## Lattice parameters a for a set of crystals with the zinc-blende structure

Calculations with PBEsol+D3(BJ) in the unnamed code have given us the lattice parameters a of 11 crystals with the zinc-blende structure, which are set out in the table below. We list the mean atomic mass only for reference, since it follows from the chemical formula and not from the calculations.

| crystal | a (Å) | mean atomic mass (u) |
|---|---|---|
| GaSb | 6.041 | 95.7 |
| CdSe | 6.019 | 95.7 |
| CuI | 5.861 | 95.2 |
| CdS | 5.771 | 72.2 |
| ZnSe | 5.576 | 72.2 |
| AlAs | 5.623 | 51.0 |
| GaP | 5.391 | 50.3 |
| ZnS | 5.308 | 48.7 |
| CoO | 4.335 | 37.5 |
| SiC | 4.332 | 20.0 |
| BN | 3.593 | 12.4 |

On the whole, crystals with a larger lattice parameter a also tend to have a higher mean atomic mass, although the trend is not without exceptions. Against this trend, AlAs combines a larger lattice parameter a than ZnSe (5.623 Å versus 5.576 Å) with a mean atomic mass that is lower (51.0 u versus 72.2 u).